Calculated effective hole mass and minimum direct gap of 6 crystals of three elements are given below. Method: vdW-DF-cx. Program: SIESTA 5.4.2. The crystal structures were relaxed beforehand with r2SCAN+D3(BJ). Mean atomic masses are taken from the formulas, not from the calculations.

| crystal | structure | hole mass (mₑ) | mean atomic mass (u) | minimum direct gap (eV) |
|---|---|---|---|---|
| In6Se5S | Cm | 0.15 | 93 | 0.452 |
| GaInS2 | P6_3mc | 0.34 | 62 | 1.075 |
| Ga3InS4 | P3m1 | 0.43 | 57 | 1.406 |
| MgSn5O6 | P4mm | 1.49 | 59 | 1.406 |
| ZrMo2O8 | C2/m | 2.21 | 37 | 2.958 |
| TeH8C13 | P2/c | 2.32 | 13 | 2.237 |

The table shows a tendency toward a smaller effective hole mass in crystals with a higher mean atomic mass. Against the tendency: mean atomic mass 59 u for MgSn5O6 and 57 u for Ga3InS4, effective hole mass 1.49 mₑ and 0.43 mₑ. The effective hole mass of MgSn5O6 is thus larger despite its higher mean atomic mass. The mean effective hole mass is 0.31 mₑ among the 3 crystals that contain indium and 2.01 mₑ among the others.